For this exercise we take 11 films that contain phosphorus and tabulate their electron affinity, band gap and ionisation energy. Every value was calculated with LDA, using GPAW.

```
crystal         crystal structure                     film  electron affinity (eV)  band gap (eV)  ionisation energy (eV)
In3SbP2(110)                    –  12 Å, Sb at the surface                     4.1           0.34                    4.43
In3As2P(100)                   C2                   12.6 Å                     4.4           0.67                    5.11
Ga3AsP2(010)                 Imm2                   17.5 Å                     4.5           0.79                    5.30
In3AsP2(110)                    –  12 Å, As at the surface                     4.2           0.90                    5.11
GaIn2AsP2(010)               Imm2                   12.2 Å                     4.2           0.93                    5.10
BP(11-20)                wurtzite                    7.9 Å                     4.8           0.97                    5.81
Al2AsP(11-20)                P3m1                    5.9 Å                     4.7           1.05                    5.75
AlInAsP(11-20)                R3m                    8.1 Å                     4.3           1.22                    5.51
B3PN2(100)                   Imm2                    8.3 Å                     4.6           1.52                    6.16
Ga2AsP(11-20)                 R3m                    3.9 Å                     4.0           1.62                    5.59
GaAlP2(100)                Pmn2_1                    3.8 Å                     4.1           2.01                    6.08
```

As a general tendency, where the band gap is larger, the ionisation energy is higher too. Compare GaIn2AsP2(010) with Ga3AsP2(010): GaIn2AsP2(010) has the larger band gap, 0.93 eV as against 0.79 eV, and yet its ionisation energy (5.10 eV) is lower than that of Ga3AsP2(010) (5.30 eV). Likewise, AlInAsP(11-20) has a larger band gap than BP(11-20) (1.22 eV and 0.97 eV respectively), while its ionisation energy is lower (5.51 eV and 5.81 eV).